This table collects calculated values for 14 crystals that contain tantalum. The properties shown are elastic constant C11, elastic constant C13, elastic constant C33 and mean nearest-neighbour distance, and every value comes from SevenNet-0 calculations in SevenNet.

\begin{tabular}{lrrrrr}
\hline
crystal & structure & C11 (GPa) & C13 (GPa) & C33 (GPa) & mean nearest-neighbour distance (Å) \\
\hline
TaRhIr2 & P4/mmm & 386.2 & 259.0 & 410 & 2.7445 \\
Ti2Ta2NbRu5 & P4/mmm & 262.0 & 214.5 & 266 & 2.7090 \\
TaNbN & P3m1 & 360.0 & 197.9 & 432 & 2.1769 \\
Ta2CuIr & I4/mmm & 212.7 & 192.8 & 272 & 2.7796 \\
Ta5C6 & P6\_3/mcm & 391.0 & 192.4 & 370 & 2.2006 \\
Ta3Nb & P4/mmm & 203.8 & 176.8 & 224 & 2.8758 \\
TaNbCo4 & P-6m2 & 302.3 & 169.8 & 302 & 2.5042 \\
TaCo6Ge6 & P6/mmm & 224.4 & 145.5 & 396 & 2.4550 \\
Hf2TaC3 & I4/mmm & 462.4 & 131.8 & 588 & 2.2716 \\
YTaGe2O8 & I-4 & 344.0 & 130.3 & 247 & 1.8578 \\
Ba2TiTaO6 & P4/mmm & 282.1 & 96.5 & 234 & 2.1894 \\
Sr2ZrTaO6 & P4/mmm & 317.4 & 84.1 & 309 & 2.2151 \\
LiTaO3 & R3c & 197.2 & 75.4 & 230 & 1.9585 \\
Sr3Ta2O8 & R-3m & 102.7 & 70.5 & 196 & 2.0059 \\
\hline
\end{tabular}

Comparing any two crystals in the table, the one with the higher elastic constant C33 will usually have the higher elastic constant C11 too. This is a general pattern rather than a rule without exceptions. We can see an exception when we compare TaCo6Ge6 with YTaGe2O8. TaCo6Ge6 has the higher elastic constant C33 (396 GPa against 247 GPa), and yet its elastic constant C11 of 224.4 GPa is lower than the 344.0 GPa of YTaGe2O8. The crystal with the highest elastic constant C33 is Hf2TaC3 (588 GPa), and the one with the lowest elastic constant C33 is Sr3Ta2O8 (196 GPa). If we pick out the 5 crystals that contain oxygen, their mean elastic constant C33 comes to 243 GPa. The others have a mean elastic constant C33 of 362 GPa.